LDA calculations in VASP 6.6.1 supply the volume per atom and density for the 7 crystals that contain antimony of this table. The column of mean atomic mass is taken from the formula of each crystal.

```
crystal    structure  mean atomic mass (u)  volume per atom (Å³)  density (g/cm³)
YSb      zinc blende                 105.3                 39.28              4.5
Mg2Sb3         P-3m1                  82.8                 26.54              5.2
CdSiSb2        P-4m2                  96.0                 29.28              5.4
In2SbAs           Cm                 106.6                 30.29              5.8
LaSbTe        P4/nmm                 129.4                 29.40              7.3
AuSb3         P4/mmm                 140.6                 25.50              9.2
AuSb3          Im-3m                 140.6                 24.86              9.4
```

Of the crystals listed, YSb has the largest volume per atom, at 39.28 Å³, and AuSb3 (Im-3m) the smallest, at 24.86 Å³. As a rule, the density is lower where the volume per atom is larger, with some exceptions. One exception is In2SbAs. It has a larger volume per atom than Mg2Sb3, 30.29 Å³ against 26.54 Å³, but a higher density, 5.8 g/cm³ against 5.2 g/cm³. Despite a larger volume per atom, In2SbAs has the higher density of the two. Its atoms are heavier on average, 106.6 u compared with 82.8 u for Mg2Sb3, and density is mean atomic mass over volume per atom.